Computed lattice parameter a and density for a set of crystals with the hcp structure

Below are 11 crystals with the hcp structure. For each one, GPAW calculations at the MS2 level give the lattice parameter a and density shown.

```json
[
  {"crystal": "Ti", "a (Å)": 2.928, "density (g/cm³)": 4.62},
  {"crystal": "Zr", "a (Å)": 3.225, "density (g/cm³)": 6.53},
  {"crystal": "Zn", "a (Å)": 2.579, "density (g/cm³)": 7.68},
  {"crystal": "Nb", "a (Å)": 2.852, "density (g/cm³)": 8.44},
  {"crystal": "Cd", "a (Å)": 2.936, "density (g/cm³)": 8.93},
  {"crystal": "Cu", "a (Å)": 2.519, "density (g/cm³)": 9.30},
  {"crystal": "Fe", "a (Å)": 2.437, "density (g/cm³)": 9.36},
  {"crystal": "Mo", "a (Å)": 2.733, "density (g/cm³)": 10.10},
  {"crystal": "Ag", "a (Å)": 2.859, "density (g/cm³)": 10.68},
  {"crystal": "Hf", "a (Å)": 3.166, "density (g/cm³)": 13.68},
  {"crystal": "Pt", "a (Å)": 2.716, "density (g/cm³)": 21.56}
]
```

The density goes up and down with no clear dependence on the lattice parameter a.